For 11 point defects in crystals that contain sulfur we tabulate the distance to the site's neighbours, substitution energy and maximum gap near the Fermi level. These are computed results, obtained with r2SCAN+D3(BJ) using VASP.

```
crystal    crystal structure                      defect  mean distance to neighbours (Å)  substitution energy (eV)  max. gap near the Fermi level (eV)
WS2                 P6_3/mmc  Nb-doped, cell of 24 atoms                            2.436                    -0.869                               0.690
MoS2                P6_3/mmc  Nb-doped, cell of 24 atoms                            2.432                    -0.628                               0.486
WMoTe2SeS                 Cm  Ta-doped, cell of 24 atoms                            2.646                    -0.249                               0.551
HfSnSe3S                P3m1  Cl-doped, cell of 24 atoms                            2.780                    -0.226                               0.481
HfSeS                   P3m1  Br-doped, cell of 27 atoms                            2.797                    -0.105                               1.156
Sb2AsS2                 C2/m  Bi-doped, cell of 30 atoms                            2.859                     0.267                               0.330
TiS3                  P2_1/m  Te-doped, cell of 32 atoms                            2.369                     0.953                               0.540
WSeS                   P-3m1   P-doped, cell of 24 atoms                            2.415                     1.240                               0.805
Sb2S3                   C2/m  Bi-doped, cell of 30 atoms                            2.986                     1.562                               0.837
W4SeS7                  P3m1  Cl-doped, cell of 36 atoms                            2.542                     1.647                               0.444
ZrHfS4                  P2/m  Bi-doped, cell of 24 atoms                            2.755                     5.584                               1.333
```

- In this table there is no clear relation between the substitution energy and the distance to the site's neighbours.
- The largest distance to the site's neighbours in the table belongs to Bi-doped Sb2S3, at 2.986 Å, and the smallest to Te-doped TiS3, at 2.369 Å.
- The 4 crystals that contain tungsten have a mean distance to the site's neighbours of 2.510 Å, the others a mean of 2.711 Å.

All defects considered here are neutral. Their energies are given for atoms exchanged with the pure elements.